Below are the net spin moment per atom and formation energy of 7 crystals of space group I4/mmm. None of these numbers comes from experiment. They were all calculated in VASP at the PBE level.

| crystal | net moment per atom (μB) | formation energy (eV/atom) |
|---|---|---|
| TmFe2Si2 | 0.276 | −0.58 |
| SrMnBiAs | 0.000 | −0.57 |
| Ta2Cr2Co4Si7 | 0.000 | −0.47 |
| La2MnGa10 | 0.000 | −0.40 |
| YMn4Ga8 | 0.673 | −0.25 |
| BaMnPb2 | 0.938 | −0.06 |
| Fe2Ni3Pt2 | 1.148 | −0.06 |

There is a trend here. As the formation energy goes up, the net spin moment per atom tends to go up too. Expect some exceptions. The trend does not hold for every pair. Compare Ta2Cr2Co4Si7 with TmFe2Si2. The formation energy of Ta2Cr2Co4Si7 is −0.47 eV/atom, that of TmFe2Si2 is −0.58 eV/atom. But the net spin moment per atom of Ta2Cr2Co4Si7 is smaller, at 0.000 μB against 0.276 μB.